Crystals of four elements: bulk modulus, Young's modulus and elastic constant C13

We begin with a table of 11 crystals of four elements and their bulk modulus, Young's modulus and elastic constant C13. The values come from calculations with PET-OMat-S, carried out in UPET 0.3.1.

| crystal | bulk modulus (GPa) | Young's modulus (GPa) | C13 (GPa) |
|---|---|---|---|
| RbBa2PCl2 (P-6m2) | 22.85 | 26 | 10.99 |
| SnPb3Te2S2 (P4/mmm) | 47.26 | 57 | 15.79 |
| In5B2As3P4 (R3m) | 60.40 | 37 | 40.13 |
| SrCo2SeC (I4mm) | 83.03 | 148 | 40.34 |
| Mn2CdHgS4 (P3m1) | 56.47 | 46 | 40.66 |
| Sr2TiMnO6 (P4/mmm) | 146.45 | 249 | 81.03 |
| ZrCo6Si2Ge4 (P-6m2) | 177.86 | 255 | 96.19 |
| ScGaIn2O6 (P-6m2) | 157.54 | 171 | 101.31 |
| HfTi2CN2 (I4/mmm) | 252.52 | 411 | 121.76 |
| Fe5Co2PdPt2 (P4/mmm) | 180.21 | 205 | 152.59 |
| TiTa2Nb2N5 (R-3m) | 279.26 | 237 | 257.96 |

There is a tendency in the table for the elastic constant C13 to be higher where the bulk modulus is higher. The tendency is not without exceptions. Compare In5B2As3P4 with Mn2CdHgS4: the bulk modulus of In5B2As3P4, 60.40 GPa, is higher than the 56.47 GPa of Mn2CdHgS4, and yet the elastic constant C13 of In5B2As3P4, 40.13 GPa, is lower than that of Mn2CdHgS4, 40.66 GPa. The 3 crystals that contain titanium have a mean elastic constant C13 of 153.58 GPa, while the others average 62.25 GPa. Among the crystals in the table, TiTa2Nb2N5 has the highest elastic constant C13 (257.96 GPa), and RbBa2PCl2 has the lowest elastic constant C13 (10.99 GPa).